### Crystals that contain iodine and their volume per atom and band gap

Below are 11 crystals that contain iodine. We calculated their volume per atom and band gap with PBE+D3(BJ), using VASP.

| crystal | structure | volume per atom (Å³) | band gap (eV) |
|---|---|---|---|
| MgZnIN | R3m | 16.666 | 0.000 |
| ZnCdAsI | R3m | 30.606 | 0.000 |
| GaCuIBr3 | Cm | 26.702 | 0.153 |
| LiAlI4 | P-4m2 | 33.096 | 0.175 |
| La2HSe2I | Pmm2 | 26.550 | 0.196 |
| SbI3Cl5F3 | P1 | 29.948 | 1.292 |
| ZrHf3P4I4 | P3m1 | 26.131 | 1.452 |
| Sb4S4I3Br | Pm | 28.186 | 1.462 |
| ZrHfI8 | P2 | 39.721 | 1.758 |
| MgI2O6 | P3 | 14.136 | 3.294 |
| YIO | P4/nmm | 23.236 | 3.413 |

Volume per atom and band gap seem unrelated in this set of crystals. Neither follows the other in a clear way. Of all crystals in the table, ZrHfI8 has the largest volume per atom (39.721 Å³). MgI2O6 has the smallest volume per atom (14.136 Å³).

These calculations do not show whether all of these crystals can be made. Some exist only on paper.